Results for point defects in crystals that contain oxygen: maximum gap near the Fermi level and maximum atomic spin moment

The following table holds maximum gap near the Fermi level and maximum atomic spin moment of 11 point defects in crystals that contain oxygen, as computed with PBE+rVV10L in VASP 6.6.1. Before these calculations, another method, PBE, relaxes the crystal structures.

```
crystal     crystal structure                                                                  defect  max. gap near the Fermi level (eV)  max. spin moment of an atom (μB)
NaAlO2                   R-3m  Na vacancy, +1.2% biaxial strain in the (0001) plane, cell of 27 atoms                               4.461                              0.09
Al2GaInO6                  R3                                              Cd-doped, cell of 40 atoms                               2.308                              0.12
Na2LiRh3O6               C2/m                                               P-doped, cell of 36 atoms                               0.724                              0.15
LiTa2AgO6                  R3                              Ta vacancy (site 2 of 2), cell of 39 atoms                               2.140                              0.32
Zn2GeSnO6                  R3                                            Sn vacancy, cell of 39 atoms                               1.340                              0.33
SiO2                 P4_2/mnm      P-doped, −3.6% biaxial strain in the (001) plane, cell of 24 atoms                               1.430                              0.39
YTaO4                    P2/c                                              Cl-doped, cell of 24 atoms                               3.438                              0.45
HfSiO4                   Cmmm                                            Si vacancy, cell of 23 atoms                               2.558                              0.47
Zr2SiGeO8                Cmm2                              Zr vacancy (site 2 of 2), cell of 23 atoms                               2.204                              0.47
HfO2                 P4_2/mnm                                               N-doped, cell of 24 atoms                               2.671                              0.50
Zr2HfTiO8                  Pm                              Zr vacancy (site 1 of 2), cell of 23 atoms                               2.131                              0.78
```

Among these crystals, the Zr vacancy in Zr2HfTiO8 shows the largest maximum atomic spin moment (0.78 μB), while the Na vacancy in NaAlO2 shows the smallest (0.09 μB). In this table the maximum gap near the Fermi level and the maximum atomic spin moment show no clear relation. Averaged over the 3 crystals that contain hafnium, the maximum atomic spin moment is 0.58 μB, against 0.29 μB for the rest. The maximum gap near the Fermi level hardly separates the Ta vacancy in LiTa2AgO6 (2.140 eV) from the Zr vacancy in Zr2HfTiO8 (2.131 eV). The maximum atomic spin moment does, with 0.32 μB against 0.78 μB.